# Maximum atomic spin moments across crystals that contain oxygen

I ran 11 crystals that contain oxygen through SIESTA at the PW91 level. The table gives their maximum atomic spin moments. Before these runs, the structures were relaxed with a different method, PBE. The mean atomic mass isn't a calculated result. It follows from the formula.

```
crystal    structure  mean atomic mass (u)  max. spin moment of an atom (μB)
HfVO4             Pc                  48.9                             0.992
VO2           rutile                  27.6                             1.066
HfTiV2O8          P2                  38.0                             1.071
HfV3O8            Pm                  38.3                             1.122
Ba2MgIrO6      Fm-3m                  58.7                             1.277
NiAs2O6        P-31m                  33.8                             1.643
CoRh2O4       spinel                  47.0                             2.440
CrInO3        Pna2_1                  43.0                             2.764
NaMnO2          C2/m                  27.5                             3.490
LuFe2O4         C2/m                  50.1                             3.633
Fe2SnPbO6         R3                  53.4                             3.778
```

Of all these crystals, Fe2SnPbO6 has the largest maximum atomic spin moment and HfVO4 the smallest. The values are 3.778 μB and 0.992 μB. I looked for a relation between mean atomic mass and maximum atomic spin moment. In this table there isn't a clear one.

VO2 and NaMnO2 are close in mean atomic mass (27.6 u, 27.5 u) but not in maximum atomic spin moment (1.066 μB, 3.490 μB). The 4 crystals that contain vanadium have a mean maximum atomic spin moment of 1.063 μB. The others average 2.718 μB.